The distance to the site's neighbours and change in volume per atom of point defects in crystals that contain iridium

Calculations with PBE in GPAW 26.7.0 provide the distance to the site's neighbours and change in volume per atom of 14 point defects in crystals that contain iridium, which are set out in the table below.

| crystal | crystal structure | defect | mean distance to neighbours (Å) | change in volume (%) |
|---|---|---|---|---|
| Al5CuIr | P-6m2 | 3.33% Au | 2.81 | 0.335 |
| Pt3IrSi3Ge | Pm | 16.7% Ga | 2.73 | 1.605 |
| Ir | hcp | 6.25% Mn | 2.71 | -0.931 |
| Ti2PtIrSi4 | Pm | 25% Sc | 2.70 | 2.259 |
| PtIrSiGe | Pm | 25% Zn, −1.5% biaxial strain in the (001) plane | 2.69 | -0.307 |
| Cu3Pt2Ir | P3m1 | 25% Ga | 2.67 | -0.361 |
| Al4RhIr | I4/mmm | Zn-doped, cell of 24 atoms | 2.66 | -0.015 |
| Co3IrSi4 | R3 | Ga-doped, cell of 32 atoms | 2.66 | 0.807 |
| NiIrSi2 | Pmn2_1 | 25% Pt | 2.65 | 2.591 |
| AlIr | CsCl type | 12.5% Ge | 2.62 | 1.056 |
| Al2CuIr | P4/mmm | 25% Zn | 2.62 | -0.034 |
| HfNbIr2O8 | C2/m | 12.5% N | 2.02 | 0.834 |
| IrRu3O8 | Pmmm | 12.5% N | 1.93 | 0.014 |
| KLaIrO4 | I4mm | 25% N | 1.92 | 2.018 |

Within this set, NiIrSi2 with 25% Pt has the largest change in volume per atom, at 2.591 %, whereas Ir with 6.25% Mn has the smallest change in volume per atom, at -0.931 %. The change in volume per atom offers little guidance as to the distance to the site's neighbours here, since the two show no clear connection across the table. The 5 crystals that contain silicon have a mean change in volume per atom of 1.391 %, while the remaining ones have a mean of 0.324 %.